Films that contain lead, calculated surface energy and mean nearest-neighbour distance

Below are surface energy and mean nearest-neighbour distance for 18 films that contain lead. These are calculated values, obtained with PET-MAD-S 1.6 in UPET.

| crystal | crystal structure | film | surface energy (J/m²) | mean nearest-neighbour distance (Å) |
|---|---|---|---|---|
| Pb4TeSe2S(110) | P4mm | 12.3 Å | 0.13 | 2.8257 |
| PtPb(10-10) | NiAs type | 7.6 Å | 0.71 | 2.7795 |
| MgPbSeS(11-20) | R3m | 8.1 Å | 0.41 | 2.5480 |
| PbTe(110) | rock salt | 6.8 Å | 0.52 | 3.1802 |
| YAuPb(110) | half-Heusler | 11.9 Å | 1.08 | 2.9107 |
| SrPb(010) | Cmcm | 12.2 Å | 0.34 | 3.3226 |
| PdPb4(110) | Ccce | 8.8 Å | 0.52 | 2.7761 |
| Pb5Te2Se2S(11-20) | R3m | 6.6 Å | 0.48 | 2.8113 |
| Sc3Pb(100) | I4/mmm | 4.3 Å | 1.16 | 3.0157 |
| Sn4PbSe5(110) | I4/mmm | 9.0 Å | 0.30 | 2.9282 |
| CdSnPbTe3(11-20) | P3m1 | 4.4 Å | 0.14 | 2.9062 |
| PbCl2(100) | Pnma | 7.5 Å | 0.47 | 2.7547 |
| PbSnS2(10-10) | R-3m | 5.9 Å | 0.30 | 2.6391 |
| Pb2SeS(11-20) | R-3m | 8.5 Å | 0.28 | 2.7675 |
| GePb3C2(11-20) | P3m1 | 8.0 Å | 0.66 | 2.3047 |
| PdSn2Pb2(100) | P2/c | 18.1 Å | 0.32 | 2.8257 |
| PbS(001) | rock salt | 8.8 Å | 0.33 | 2.8924 |
| SiGe2Pb(11-20) | R3m | 4.2 Å | 0.69 | 2.4465 |

The highest surface energy is found for Sc3Pb(100), with 1.16 J/m². The lowest is found for Pb4TeSe2S(110), with 0.13 J/m². For these crystals, the surface energy and the mean nearest-neighbour distance appear unrelated.